# Calculated densities of states near the Fermi level for crystals that contain indium

Using LDA (VWN) in FLEUR MaX-R8.1, we calculated the densities of states near the Fermi level of 13 crystals that contain indium, which the table below summarizes. Structural relaxation had been carried out with r2SCAN before the present calculations. The mean atomic mass follows from the formula alone and does not depend on the calculations.

```
crystal                DOS within 0.2 eV of the Fermi level (states/eV per atom)  mean atomic mass (u)
InAgSe2 (I4/mcm)                                                            0.04                    95
InSbAsN (P3m1)                                                              0.07                    81
GaInAsN (P3m1)                                                              0.28                    68
InAgAu2 (I-4m2)                                                             0.29                   154
InAg2AuPd (R3m)                                                             0.32                   127
In3Ni2 (P-3m1)                                                              0.34                    92
In2CuAu4Sn (Pmm2)                                                           0.34                   150
InCuPd2 (Heusler)                                                           0.41                    98
InNiBi (half-Heusler)                                                       0.44                   127
InTl2Bi3 (P4/mmm)                                                           0.48                   192
InSn (NiAs type)                                                            0.52                   117
SrMg2AlIn (I4mm)                                                            0.56                    56
Nb6AlIn (Pm-3)                                                              1.43                    87
```

Ordering the crystals by density of states near the Fermi level does not produce a recognizable trend in the mean atomic mass. The highest density of states near the Fermi level in the set belongs to Nb6AlIn, at 1.43 states/eV per atom, while InAgSe2 has the lowest density of states near the Fermi level, at 0.04 states/eV per atom.